# Crystals of space group I-42m and their calculated minimum direct gaps

Calculated values of the minimum direct gaps are reported for 7 crystals of space group I-42m. The unnamed code was used throughout, with HSEsol as the method. The structures used here were obtained from a preceding relaxation with r2SCAN. The mean atomic mass is included for reference and is derived from the chemical formula rather than from the calculations.

\begin{tabular}{lrr}
\hline
crystal & minimum direct gap (eV) & mean atomic mass (u) \\
\hline
GaIn3Te4 & 0.28 & 116 \\
VCu3O4 & 1.94 & 38 \\
VAg3O4 & 2.24 & 55 \\
SrTiAl2O6 & 3.11 & 29 \\
SrZrAl2O6 & 4.27 & 33 \\
CaZr2PbO6 & 4.41 & 53 \\
SrZr2PbO6 & 4.49 & 57 \\
\hline
\end{tabular}

No consistent trend linking the mean atomic mass to the minimum direct gap can be identified from the values listed. The 3 crystals that contain zirconium have a mean minimum direct gap of 4.39 eV, compared with 1.89 eV for the others.